The table that follows gathers 10 crystals with the antifluorite structure together with their Debye temperature and Grüneisen parameter. The values are not measured but calculated, with PBE as implemented in VASP 6.6.1.

```
crystal  elastic Debye temperature (K)  Grüneisen parameter at 300 K
Al2Au                           285.67                          1.73
Al2Pt                           286.96                          1.59
Ru2P                            334.18                          2.09
Ir2P                            335.36                          2.73
Na2S                            362.55                          1.35
Mg2Ge                           438.39                          1.40
Al2Cu                           479.89                          1.58
Li2S                            589.45                          1.28
Be2B                           1236.26                          1.13
Be2C                           1661.60                          1.30
```

No crystal in the table exceeds Be2C in Debye temperature (1661.60 K), and none falls below Al2Au (285.67 K). Looking down the table, I see that the crystals with a higher Debye temperature mostly show a smaller Grüneisen parameter. Consider Ir2P and Al2Au. The Debye temperature is 335.36 K for Ir2P and 285.67 K for Al2Au, so Ir2P has the higher Debye temperature. Its Grüneisen parameter, however, is larger: 2.73, as against 1.73.